### The mean nearest-neighbour distance, density and electronic permittivity of crystals of four elements

For 6 crystals of four elements, the mean nearest-neighbour distance, density and electronic permittivity were calculated with PBEsol, using VASP. The results are collected in the table that follows.

```
crystal     structure  mean nearest-neighbour distance (Å)  density (g/cm³)  electronic relative permittivity
Rb2AgSbCl6      Fm-3m                               2.8420              3.5                             4.743
HfTiN2F2        P-4m2                               2.0887              7.7                             7.927
Ba2ScNbO6       Fm-3m                               2.1838              6.1                             5.253
NbAlPb2O6       Fm-3m                               2.0981              8.7                             6.861
CaZr2PbO6        Pmm2                               2.1060              6.1                             5.175
NaAgRe2O8         I-4                               1.8736              6.4                             4.163
```

Crystals with a higher density tend, on the whole, to have a smaller mean nearest-neighbour distance. The tendency does not hold everywhere. For NbAlPb2O6, the density is 8.7 g/cm³, above the 6.4 g/cm³ of NaAgRe2O8, but the mean nearest-neighbour distance of NbAlPb2O6, 2.0981 Å, is larger than that of NaAgRe2O8, 1.8736 Å. Of all the entries, NbAlPb2O6 shows the highest density and Rb2AgSbCl6 the lowest: 8.7 g/cm³ against 3.5 g/cm³.